Band gaps of crystals of three elements

Below are the band gaps of 9 crystals of three elements. We calculated them with HSE06, using the unnamed code. The geometries come from an earlier relaxation with rVV10. Mean atomic mass comes from the chemical formula alone. No calculation was needed for it.

```
crystal	structure	band gap (eV)	mean atomic mass (u)
ZnCuO2	P2_1/m	0.00	40
Sc2PbTe4	R-3m	1.05	115
ScB3N4	Amm2	1.36	17
HgPbS2	P3m1	1.32	118
MoSn3Se8	P-3m1	0.00	90
WTeSe	P6_3mc	1.24	130
Pb4SO3	Pm	2.07	114
CdZnS2	P-6m2	0.80	60
WMoO6	Pm	2.56	47
```

Do not look for a pattern between mean atomic mass and band gap here. The table shows none.